**Table of surface energy, band gap and ionisation energy for films with (11-20) faces**

Each row holds one of 9 films with (11-20) faces. The columns give surface energy, band gap and ionisation energy. The values come from calculations with PBE+D3 in CP2K.

\begin{tabular}{lrrrrr}
\hline
crystal & crystal structure & film & surface energy (J/m²) & band gap (eV) & ionisation energy (eV) \\
\hline
Ge2SnPb(11-20) & P3m1 & 4.5 Å & 0.6 & 0.435 & 4.76 \\
Ga2AsN(11-20) & R3m & 7.3 Å & 0.4 & 0.498 & 4.90 \\
Si2GeSnC2(11-20) & P3m1 & 3.5 Å & 0.8 & 0.532 & 4.51 \\
HgCdTe2(11-20) & P3m1 & 11.5 Å & 0.3 & 0.959 & 5.09 \\
CdHgSeS(11-20) & R3m & 6.5 Å & 0.4 & 1.177 & 5.58 \\
InSb(11-20) & wurtzite & 4.7 Å & 0.4 & 1.377 & 4.95 \\
CdPbS2(11-20) & R-3m & 4.0 Å & 0.4 & 1.933 & 4.97 \\
LaLuO3(11-20) & P3m1 & 3.8 Å & 1.1 & 2.856 & 4.41 \\
BaGeF6(11-20) & R-3m & 3.7 Å & 0.4 & 5.689 & 8.70 \\
\hline
\end{tabular}

In most pairs of crystals, the one with the higher surface energy has the lower ionisation energy. The tendency fails for BaGeF6(11-20) and HgCdTe2(11-20). The surface energy is 0.4 J/m² for BaGeF6(11-20) and 0.3 J/m² for HgCdTe2(11-20). The ionisation energy is 8.70 eV for BaGeF6(11-20) and 5.09 eV for HgCdTe2(11-20), so that of BaGeF6(11-20) is higher. At 8.70 eV, BaGeF6(11-20) has the highest ionisation energy in the table. At the other end stands LaLuO3(11-20), with 4.41 eV.